Below are the mean nearest-neighbour distance and density of 11 crystals of three elements. They were calculated with PET-OMat-S. The program was UPET. The mean atomic mass is fixed by the composition. It was not calculated.

```
crystal,mean nearest-neighbour distance (Å),density (g/cm³),mean atomic mass (u)
FeAuP (P-62m),2.36,10.33,94.6
Co2As2O7 (C2/m),1.78,4.65,34.5
In3As2P (P6_3mc),2.63,5.09,87.5
SmBiTe (P4/nmm),3.21,8.62,162.3
YSc2N3 (I4/mmm),2.23,4.82,36.8
Si5Ge2C (Pmm2),2.17,3.38,37.2
Mn3WO6 (R-3),2.01,5.88,44.5
ScTaAl2 (Pmn2_1),2.65,6.19,70.0
CrCoGe (P6_3/mmc),2.41,8.35,61.2
Y2Al3Fe (R-3m),2.84,4.57,52.4
Ta3VC4 (Pm-3m),2.21,12.34,80.2
```

The table shows a tendency. The mean atomic mass mostly grows with the density. Compare CrCoGe with In3As2P. The density is higher for CrCoGe (8.35 g/cm³ against 5.09 g/cm³). The mean atomic mass is lower for CrCoGe (61.2 u against 87.5 u). This runs against the tendency. Why is In3As2P the less dense crystal? Its atoms are heavier than those of CrCoGe. But they also occupy more space, with 28.580 Å³ per atom against 12.167 Å³. Density equals mean atomic mass over volume per atom. The larger volume outweighs the larger mass.